### Crystals of four elements: bulk modulus, mean nearest-neighbour distance and shear modulus

Below are bulk modulus, mean nearest-neighbour distance and shear modulus of 18 crystals of four elements. None of the values is measured. They were computed in UPET with PET-OMAD-S. The mean atomic mass column needs no calculation. The formula alone fixes it.

```
crystal       structure  bulk modulus (GPa)  mean atomic mass (u)  mean nearest-neighbour distance (Å)  shear modulus (GPa)
Na2MoSiO6           R-3                 183                  26.6                               1.9281                129.7
Ti2VCN2            Imm2                 272                  31.1                               2.0623                168.6
Al3Ga2In2As7      I-4m2                  62                  69.6                               2.4872                 31.2
HfVMoC2             R3m                 222                  69.9                               2.1199                103.4
Ag6SbPS6             R3                  31                  70.9                               2.3619                  5.5
KLaAsCl             R3m                  28                  72.1                               3.0395                 13.2
TiNbAl2Ru4       P4/mmm                 215                  74.9                               2.6252                111.8
Sc2NiPdSb2        P-4m2                 104                  83.1                               2.6473                 53.8
NbVFe2Sb2         P-4m2                 179                  83.2                               2.5133                 53.6
TiRuWC            P-6m2                 262                  86.2                               2.2440                 93.0
Zn2Cd2TeSe3          Pm                  52                  90.0                               2.5114                 18.6
Ga4InSb3As2         R3m                  51                  90.9                               2.5691                 25.6
GaCdSbSe            R3m                  48                  95.7                               2.5537                 20.9
Hf4Ta2CN5         P-3m1                 261                  96.5                               2.2107                146.7
ZrHf2AlN         Cmc2_1                 134                  97.8                               2.3520                 80.6
InCuAgSn             Pm                  68                 101.2                               2.7010                 12.7
Ta2NbWGe8          Pmmm                 156                 101.6                               2.7247                109.3
GeSn2Te2Se        P-3m1                  47                 107.4                               2.9714                 24.3
```

Sorting by bulk modulus roughly sorts by shear modulus too. The crystals with a higher bulk modulus mostly show a higher shear modulus. Not every pair fits. For TiRuWC, the bulk modulus is 262 GPa, higher than the 183 GPa of Na2MoSiO6. Its shear modulus of 93.0 GPa is lower than the 129.7 GPa of Na2MoSiO6. Another departure involves InCuAgSn and GeSn2Te2Se. With 68 GPa, InCuAgSn exceeds the 47 GPa of GeSn2Te2Se in bulk modulus. The shear modulus of InCuAgSn still does not follow. At 12.7 GPa, it is lower than the 24.3 GPa of GeSn2Te2Se. No crystal here exceeds Ti2VCN2 in shear modulus, at 168.6 GPa. None falls below Ag6SbPS6, at 5.5 GPa.